The data cover 17 crystals that contain tungsten. For each one the table gives the electron mean free path at 300 K and density. We calculated them with r2SCAN, using the unnamed plane-wave code.

| crystal | structure | electron mean free path at 300 K (nm) | density (g/cm³) |
|---|---|---|---|
| Ti3WC4 | I4/mmm | 4.8 | 7.71 |
| TiAlWC | P-3m1 | 9.4 | 8.38 |
| V3Ga2WC2 | P3m1 | 6.0 | 8.55 |
| Nb4WC2N3 | P-6m2 | 6.4 | 9.48 |
| WSiGe | I4mm | 38.0 | 11.07 |
| TiCuW | P4/nmm | 9.5 | 11.21 |
| HfAlWC | P-6m2 | 2.1 | 11.41 |
| TiAlW2 | P4/mmm | 6.0 | 11.70 |
| ZrHf2WN4 | P3m1 | 5.6 | 12.64 |
| W3Mo2C5 | P-6m2 | 22.7 | 12.84 |
| W2MoC3 | P-6m2 | 23.3 | 13.31 |
| WGe | WC type | 18.0 | 13.44 |
| TaWMoN3 | R3 | 2.3 | 13.45 |
| NbAl2W5 | P-4m2 | 8.2 | 14.16 |
| NiW3 | Cu3Au type | 4.9 | 17.39 |
| Ta3W5 | Im-3m | 22.3 | 18.37 |
| TaW2 | P-3m1 | 22.4 | 18.46 |

- The highest density belongs to TaW2 (18.46 g/cm³). The lowest density belongs to Ti3WC4 (7.71 g/cm³).
- Knowing the electron mean free path at 300 K of a crystal here does not help predict its density.
- The electron mean free path at 300 K is almost equal for W3Mo2C5 and TaW2, at 22.7 nm and 22.4 nm. The density is not: 12.84 g/cm³ for W3Mo2C5, 18.46 g/cm³ for TaW2.
- 3 crystals in the table contain tantalum. Their mean density is 16.76 g/cm³, against 11.66 g/cm³ for the rest.

Some of these crystals exist only on paper. The calculations do not show which ones can be made.